## Crystals of space group I-4 that contain oxygen: calculated longitudinal speed of sound, lattice parameter a, formation energy and minimum optical phonon frequency

This table summarises the longitudinal speed of sound, lattice parameter a, formation energy and minimum optical phonon frequency of 9 crystals of space group I-4 that contain oxygen. Each value comes from an r2SCAN calculation run in the unnamed code.

| crystal | longitudinal speed of sound (km/s) | a (Å) | formation energy (eV/atom) | min. optical phonon at Γ (cm⁻¹) |
|---|---|---|---|---|
| BeTeO4 | 3.63 | 4.91 | -1.480 | 157.5 |
| Ga2CdO4 | 4.81 | 4.94 | -1.790 | 105.6 |
| BeSO4 | 5.84 | 4.49 | -1.987 | 183.2 |
| ScSbO4 | 2.49 | 6.06 | -2.192 | 54.8 |
| GaPO4 | 4.15 | 4.91 | -2.306 | 138.6 |
| ScAsO4 | 2.72 | 5.72 | -2.334 | 63.1 |
| BPO4 | 7.39 | 4.35 | -2.481 | 238.3 |
| ZrHfGe2O8 | 7.14 | 4.86 | -2.816 | 155.6 |
| AlPO4 | 4.86 | 5.00 | -2.855 | 126.2 |

In terms of longitudinal speed of sound, the extremes are BPO4 (7.39 km/s) and ScSbO4 (2.49 km/s). The lattice parameter a and the longitudinal speed of sound broadly move in opposite directions: crystals with a larger lattice parameter a mostly show a lower longitudinal speed of sound.

The tendency does not hold for AlPO4 and BeTeO4. The lattice parameter a is 5.00 Å for AlPO4 and 4.91 Å for BeTeO4, while the longitudinal speed of sound is 4.86 km/s and 3.63 km/s respectively, so the longitudinal speed of sound of AlPO4 is higher. For BeTeO4, the lattice parameter a is 4.91 Å and the longitudinal speed of sound 3.63 km/s. For ZrHfGe2O8, the figures are 4.86 Å and 7.14 km/s, so a similar lattice parameter a comes with a clearly different longitudinal speed of sound. The longitudinal speed of sound decreases at each step along BPO4 7.39 km/s, AlPO4 4.86 km/s, GaPO4 4.15 km/s, in which a single element is replaced by the next one down its group.